Calculated lattice parameter c and mean nearest-neighbour distance: crystals of space group P2/m

The table lists lattice parameter c and mean nearest-neighbour distance for 9 crystals of space group P2/m, calculated with MS2 in VASP.

```
crystal     c (Å)  mean nearest-neighbour distance (Å)
MnGaSe2Br   8.071                                 2.56
MnGaSe2I    8.024                                 2.60
HfTi5N6     7.414                                 2.12
TaSbO5      7.269                                 1.94
CoNi2WSi8   7.215                                 2.33
TaVO5       7.114                                 1.88
CoNi2RuSi8  6.704                                 2.32
CoNi2IrSi8  6.701                                 2.32
BiSb        6.392                                 2.97
```

Sorting by mean nearest-neighbour distance gives no clear pattern in lattice parameter c. The largest lattice parameter c belongs to MnGaSe2Br, at 8.071 Å. The smallest belongs to BiSb, at 6.392 Å.